Formation energy and density of states near the Fermi level of crystals that contain cobalt

For 11 crystals that contain cobalt, the table gives the formation energy and density of states near the Fermi level as calculated with r2SCAN in GPAW. The mean atomic mass comes from the formula alone, not from the calculations.

```
crystal	formation energy (eV/atom)	DOS within 0.2 eV of the Fermi level (states/eV per atom)	mean atomic mass (u)
TiAl6Co (P-6m2)	-0.159	0.403	33.59
CoPdPtW (Pmmm)	0.131	1.079	136.07
Ti3Co3Si2Ge (P-62m)	-0.667	0.680	49.91
FeCo2Si6 (P-3m1)	-0.278	0.485	38.02
CoRuSi4 (R-3m)	-0.321	0.283	45.39
AlCoRu (half-Heusler)	0.126	0.703	62.33
Al2CoRh (P4/mmm)	-0.839	0.256	53.95
Co5Pd (P-3m1)	0.045	0.773	66.85
Al2Co4Si3Ge (Cm)	-0.380	0.299	44.66
Al6CoNi (P-6m2)	-0.336	0.301	34.94
TiAl4Co (Amm2)	-0.335	0.556	35.79
```

The highest formation energy belongs to CoPdPtW (0.131 eV/atom), the lowest formation energy to Al2CoRh (−0.839 eV/atom). The formation energy and the density of states near the Fermi level tend to rise together. An exception: CoRuSi4, with a higher formation energy than Ti3Co3Si2Ge (−0.321 eV/atom against −0.667 eV/atom), has a density of states near the Fermi level of 0.283 states/eV per atom, which is lower than the 0.680 states/eV per atom of Ti3Co3Si2Ge.